For 12 crystals that contain lead, we worked out the formation energy and mean nearest-neighbour distance. The method was PET-OMat-S, and the program was UPET 0.3.1. The table shows the values. We did not calculate the mean atomic mass. It comes directly from the formula of each crystal.

| crystal | structure | formation energy (eV/atom) | mean nearest-neighbour distance (Å) | mean atomic mass (u) |
|---|---|---|---|---|
| SiGePb2C4 | P3m1 | 0.9540 | 2.03 | 70 |
| SiGePbC | I2_12_12_1 | 0.5991 | 2.18 | 80 |
| CdOs4PbB4 | Cmmm | 0.2937 | 2.21 | 112 |
| GeSnPb14 | P-42m | 0.2740 | 2.95 | 193 |
| Si3Ge5Pb2 | C2 | 0.1587 | 2.50 | 86 |
| Ge2SnPb | Cm | 0.1527 | 2.72 | 118 |
| Si3Ge5SnPb | Cm | 0.1195 | 2.48 | 77 |
| InCuPtPb | F-43m | 0.0169 | 2.94 | 145 |
| SrLi4Pb3N4 | I-42m | −0.0248 | 2.17 | 66 |
| HgPbS2 | I4/mcm | −0.1774 | 2.77 | 118 |
| Cd2Pb2Se3S | Pm | −0.5145 | 2.88 | 114 |
| SnPb5S6 | C2/m | −0.5299 | 2.96 | 112 |

There is a trend in the table. Crystals with a higher mean atomic mass tend to have a larger mean nearest-neighbour distance. The trend does not hold for Ge2SnPb and SnPb5S6. Ge2SnPb has a mean atomic mass of 118 u and SnPb5S6 one of 112 u. Still, the mean nearest-neighbour distance of Ge2SnPb is smaller: 2.72 Å against 2.96 Å.